# Lattice parameter c and volume per atom of crystals of space group I-42d that contain arsenic: calculated values

The table lists the lattice parameter c and volume per atom of 19 crystals of space group I-42d that contain arsenic, calculated with PBEsol in Quantum ESPRESSO.

```
crystal   c (Å)  volume per atom (Å³)
BeSiAs2  10.635                  18.8
ZnSiAs2  10.925                  21.4
GaBAs2   10.175                  17.6
CdGeAs2  11.302                  24.9
GaInAs2  11.683                  25.3
ZnGeAs2  11.191                  22.4
GaAlAs2  11.346                  22.8
BeGeAs2  10.838                  19.6
ZnSnAs2  11.746                  25.1
GeSnAs2   8.009                  24.0
CdSiAs2  10.958                  23.6
CdSnAs2  11.986                  27.8
Al2AsP   11.136                  21.6
MgSiAs2  10.619                  23.4
BSi2As   10.027                  16.2
AlInAs2  11.723                  25.3
MgSnAs2  11.905                  27.6
MgGeAs2  11.059                  24.7
In2AsP   11.950                  26.7
```

Sorting by volume per atom shows a tendency: a larger volume per atom is usually paired with a larger lattice parameter c. The tendency does not hold for GeSnAs2 and ZnSiAs2. Although GeSnAs2 has the larger volume per atom, 24.0 Å³ against 21.4 Å³, its lattice parameter c of 8.009 Å is smaller than the 10.925 Å of ZnSiAs2.